**Density and volume per atom of crystals that contain iodine**

The following table gives density and volume per atom for 7 crystals that contain iodine, as calculated by SIESTA at the PBE+D3 level.

| crystal | structure | density (g/cm³) | volume per atom (Å³) |
|---|---|---|---|
| CdI2 | P3m1 | 5.605 | 36.164 |
| CdIBr | P3m1 | 5.353 | 33.006 |
| LaIO | P4/nmm | 5.924 | 26.330 |
| BaCaI2F2 | R3m | 4.498 | 28.873 |
| BiI3 | R-3 | 5.861 | 41.769 |
| Cs2InCuI6 | Fm-3m | 4.950 | 40.445 |
| RbNaHI | P4mm | 2.903 | 33.798 |

No clear dependence of volume per atom on density is apparent in these data. Density follows from two quantities: the mean atomic mass and the volume per atom. In units of u and Å³, their ratio times 1.6605 is the density in g/cm³. Density: maximum 5.924 g/cm³ for LaIO, minimum 2.903 g/cm³ for RbNaHI. Density is almost equal for LaIO (5.924 g/cm³) and BiI3 (5.861 g/cm³), whereas volume per atom is 26.330 Å³ and 41.769 Å³ respectively.